# Point defects in crystals that contain carbon, calculated change in volume per atom and distance to the site's neighbours

Values of change in volume per atom and distance to the site's neighbours for 9 point defects in crystals that contain carbon are given below. They were calculated with MACE at the MACE-MPA-0 level.

<table>
<tr><th>crystal</th><th>crystal structure</th><th>defect</th><th>change in volume (%)</th><th>mean distance to neighbours (Å)</th></tr>
<tr><td>SiC</td><td>zinc blende</td><td>N-doped, cell of 54 atoms</td><td>-0.36</td><td>1.943</td></tr>
<tr><td>TaSiC2</td><td>P6_3mc</td><td>V-doped, cell of 32 atoms</td><td>-1.70</td><td>1.971</td></tr>
<tr><td>GeC</td><td>wurtzite</td><td>Al-doped, cell of 48 atoms</td><td>-0.39</td><td>2.035</td></tr>
<tr><td>Si4SnC5</td><td>R3m</td><td>Sb-doped, cell of 70 atoms</td><td>1.47</td><td>2.128</td></tr>
<tr><td>Hf2Mo2C3</td><td>R3m</td><td>W-doped, cell of 28 atoms</td><td>0.16</td><td>2.128</td></tr>
<tr><td>SiGe2C</td><td>P3m1</td><td>Mn-doped, cell of 32 atoms</td><td>0.34</td><td>2.151</td></tr>
<tr><td>Ti4CN3</td><td>P4/mmm</td><td>O-doped, cell of 32 atoms</td><td>0.27</td><td>2.198</td></tr>
<tr><td>WMoC2</td><td>Pmm2</td><td>25% B</td><td>2.27</td><td>2.215</td></tr>
<tr><td>HfC</td><td>rock salt</td><td>Cl-doped, cell of 32 atoms</td><td>2.49</td><td>2.524</td></tr>
</table>

Cl-doped HfC has the largest change in volume per atom in the table, at 2.49 %. V-doped TaSiC2 has the smallest, at -1.70 %. A larger distance to the site's neighbours tends to go with a larger change in volume per atom. This is a tendency, not a strict rule.

The tendency does not hold for O-doped Ti4CN3 and Sb-doped Si4SnC5. Here O-doped Ti4CN3 has the larger distance to the site's neighbours, 2.198 Å against 2.128 Å, but a smaller change in volume per atom, 0.27 % against 1.47 %. O-doped Ti4CN3 and WMoC2 with 25% B have nearly the same distance to the site's neighbours, 2.198 Å and 2.215 Å. Their changes in volume per atom differ clearly: 0.27 % against 2.27 %.